**Crystals of space group P3m1: volume per atom, formation energy and density**

We calculated the volume per atom, formation energy and density of 8 crystals of space group P3m1 with PBE+D3(BJ), using GPAW. The results are summarized in the table. The mean atomic mass comes from the formula of each crystal rather than from the calculations.

```
crystal     mean atomic mass (u)  volume per atom (Å³)  formation energy (eV/atom)  density (g/cm³)
K4Ga4Se7S                     64                  29.4                      -0.131              3.6
Cu2SbCl                       71                  21.9                       0.011              5.4
CdI2                         122                  35.4                      -0.879              5.7
ZrNb4TeSe9                    87                  21.6                      -0.878              6.7
PtW2S6                        84                  17.8                      -0.559              7.8
V2Pt3Se9S                     95                  19.8                      -0.463              8.0
Nb2Pt3Se9S                   101                  20.5                      -0.536              8.2
Ta2Pt3Se9S                   113                  20.7                      -0.526              9.0
```

Crystals with a higher density tend to have a smaller volume per atom. Compare Ta2Pt3Se9S with PtW2S6: the density is 9.0 g/cm³ for Ta2Pt3Se9S and 7.8 g/cm³ for PtW2S6, so Ta2Pt3Se9S has the higher density. Its volume per atom, however, is larger, 20.7 Å³ against 17.8 Å³.

Although Ta2Pt3Se9S has more volume per atom than PtW2S6, it is denser. Its mean atomic mass, 113 u compared with 84 u, more than makes up for the extra room, since density is mass divided by volume per atom. The 4 crystals that contain platinum have a mean volume per atom of 19.7 Å³, while the others have a mean of 27.1 Å³.